# Crystals of three elements: formation energy, density and volume per atom

We calculated the formation energy, density and volume per atom of 13 crystals of three elements. The method was r2SCAN, and the program was the unnamed code. Unlike the other columns, the mean atomic mass is not computed. It is fixed by the composition.

| crystal | formation energy (eV/atom) | density (g/cm³) | volume per atom (Å³) | mean atomic mass (u) |
|---|---|---|---|---|
| MgSnN2 (P3m1) | -0.37 | 5.06 | 14.03 | 43 |
| Ga2B3As5 (R3m) | -0.03 | 5.29 | 17.16 | 55 |
| MgSn3O4 (P-1) | -1.64 | 5.24 | 17.61 | 56 |
| Ga3InP4 (Pm-3m) | -0.01 | 5.20 | 17.88 | 56 |
| Zr3NbC4 (Pm-3m) | -0.97 | 6.86 | 12.55 | 52 |
| NaLiSe2 (P6_3/mmc) | -0.97 | 3.50 | 22.29 | 47 |
| Si2Ge3Sn (Cc) | 0.04 | 4.63 | 23.47 | 65 |
| MgZnO2 (R-3m) | -2.25 | 5.32 | 9.50 | 30 |
| Na6MnCl8 (Fm-3m) | -2.01 | 2.28 | 23.18 | 32 |
| CoMoSi4 (P4/mmm) | -0.24 | 5.29 | 13.99 | 45 |
| Hf4CN2 (I4/mmm) | -1.42 | 13.19 | 13.56 | 108 |
| Al6Pt5Ru (C2/m) | -0.99 | 12.06 | 14.21 | 103 |
| W2MoSn6 (C222) | 0.45 | 11.16 | 19.44 | 131 |

Density and volume per atom tend to move in opposite directions. Where the density is higher, the volume per atom is usually smaller. The trend does not hold for W2MoSn6 and MgSnN2. W2MoSn6 has a higher density than MgSnN2 (11.16 g/cm³ and 5.06 g/cm³). Its volume per atom of 19.44 Å³ is still larger than the 14.03 Å³ of MgSnN2. The average atomic mass is 131 u in W2MoSn6 and 43 u in MgSnN2. This explains why W2MoSn6 is the denser of the two despite its larger volume per atom. Density is the ratio of mean atomic mass to volume per atom, and the mass term dominates here. Of all crystals listed, Si2Ge3Sn has the largest volume per atom (23.47 Å³). MgZnO2 has the smallest volume per atom (9.50 Å³). The mean volume per atom is 13.71 Å³ for the 3 crystals that contain magnesium. It is 17.77 Å³ for all other crystals listed. The density of MgSn3O4 (5.24 g/cm³) is close to that of MgZnO2 (5.32 g/cm³). The volume per atom, however, is 17.61 Å³ for MgSn3O4 and 9.50 Å³ for MgZnO2.